### Crystals of two elements: mean nearest-neighbour distance and formation energy

Below are the calculated mean nearest-neighbour distance and formation energy of 9 crystals of two elements. The calculations used MACE-MPA-0 as implemented in MACE 0.3.16. The mean atomic mass in the table comes from the formula of each crystal rather than from the calculations.

```
crystal            mean nearest-neighbour distance (Å)  mean atomic mass (u)  formation energy (eV/atom)
Zr5Sn3 (P6_3/mcm)                                2.925                 101.5                     -0.5702
PdPt (Imm2)                                      2.789                 150.8                     -0.0278
WMo3 (R-3m)                                      2.735                 117.9                      0.0010
NbRh (NiAs type)                                 2.648                  97.9                     -0.0419
FeGe2 (I4/mcm)                                   2.547                  67.0                     -0.0298
Al2Co (I4_1/amd)                                 2.459                  37.6                     -0.3562
CeO2 (I4_1/amd)                                  2.248                  57.4                     -3.4741
HfC (P6_3/mmc)                                   2.187                  95.3                     -0.6998
Zr3N4 (Fd-3m)                                    2.144                  47.1                     -1.4901
```

In mean nearest-neighbour distance, the table spans from Zr3N4, at 2.144 Å, up to Zr5Sn3, at 2.925 Å. As a rule, though not without exceptions, the mean nearest-neighbour distance is larger for crystals whose mean atomic mass is higher. The tendency does not hold for HfC and Al2Co. Although the mean atomic mass of HfC is higher (95.3 u compared with 37.6 u), its mean nearest-neighbour distance of 2.187 Å is smaller than the 2.459 Å of Al2Co.